For 14 point defects in crystals that contain silicon, the distance to the site's neighbours and change in volume per atom were calculated with SevenNet-l3i5, using SevenNet 0.13.0. The results are collected in the table that follows.

```
crystal   crystal structure                      defect  mean distance to neighbours (Å)  change in volume (%)
Si6SnC7                 R3m                    5.56% Ga                            2.054                   1.0
NiSi2              fluorite  Sb-doped, cell of 24 atoms                            2.466                   3.9
Si5Ge3                  R3m  Sb-doped, cell of 32 atoms                            2.599                   1.7
CoNi3Si8             P4/mmm  Mn-doped, cell of 48 atoms                            2.355                  -0.3
Si5SnC6                P3m1  In-doped, cell of 48 atoms                            2.156                  -0.1
HfTiSi4                Amm2                       5% Ga                            2.676                   0.4
WSi2                 I4/mmm                      10% Ga                            2.668                   1.5
MgZnSiO4               Imma  Li-doped, cell of 28 atoms                            2.130                  -1.0
Si5SnN8                  Pm  Ge-doped, cell of 28 atoms                            1.884                   1.8
NaAlSi               P4/nmm                    6.25% Mg                            3.270                  -1.0
TiSiC2               P6_3mc                    12.5% Bi                            2.232                   1.5
GdRu2Si2             I4/mmm                      10% Au                            2.542                   1.0
Si3Sn                    Cm                    16.7% Al                            2.510                  -1.6
Si3Ge3N8                 R3   O-doped, cell of 28 atoms                            1.913                   0.8
```

In this table, the distance to the site's neighbours and the change in volume per atom show no clear relation to each other. Among these crystals, NaAlSi with 6.25% Mg has the largest distance to the site's neighbours, at 3.270 Å, and Ge-doped Si5SnN8 the smallest, at 1.884 Å.